Calculated formation energy, density and volume per atom of crystals of space group P-3m1 that contain ruthenium

For 6 crystals of space group P-3m1 that contain ruthenium, the formation energy, density and volume per atom were calculated with r2SCAN, using VASP 6.6.1. The results are given in the table below. The mean atomic mass column follows from the chemical formula and does not depend on the calculations.

| crystal | formation energy (eV/atom) | density (g/cm³) | mean atomic mass (u) | volume per atom (Å³) |
|---|---|---|---|---|
| Hf2AlRu3 | -0.88 | 12.182 | 115 | 15.611 |
| IrRu6 | -0.02 | 13.874 | 114 | 13.655 |
| Ba3CaRu2Se9 | -1.11 | 5.605 | 91 | 26.957 |
| Ba3CaRu2S9 | -1.24 | 4.468 | 63 | 23.360 |
| Al3Ru2 | -0.50 | 6.138 | 57 | 15.317 |
| Ba3CaRu2O9 | -2.33 | 6.394 | 53 | 13.819 |

Of the crystals in the table, Ba3CaRu2Se9 has the largest volume per atom, at 26.957 Å³, and IrRu6 has the smallest, at 13.655 Å³. The volume per atom and the density mostly move in opposite directions. A crystal with a larger volume per atom usually has a lower density.

Compare Hf2AlRu3 and Al3Ru2: the volume per atom is larger for Hf2AlRu3 (15.611 Å³ as opposed to 15.317 Å³), yet the density of Hf2AlRu3 is higher, at 12.182 g/cm³ against 6.138 g/cm³. Although the atoms of Hf2AlRu3 take up more room than those of Al3Ru2, Hf2AlRu3 is the denser crystal. Density is the mean atomic mass over the volume per atom, and the mean atomic mass of Hf2AlRu3 (115 u) is enough above that of Al3Ru2 (57 u) to account for the difference. The series Ba3CaRu2O9 13.819 Å³, Ba3CaRu2S9 23.360 Å³, Ba3CaRu2Se9 26.957 Å³ replaces one element by the next one down its group. The volume per atom increases at every step.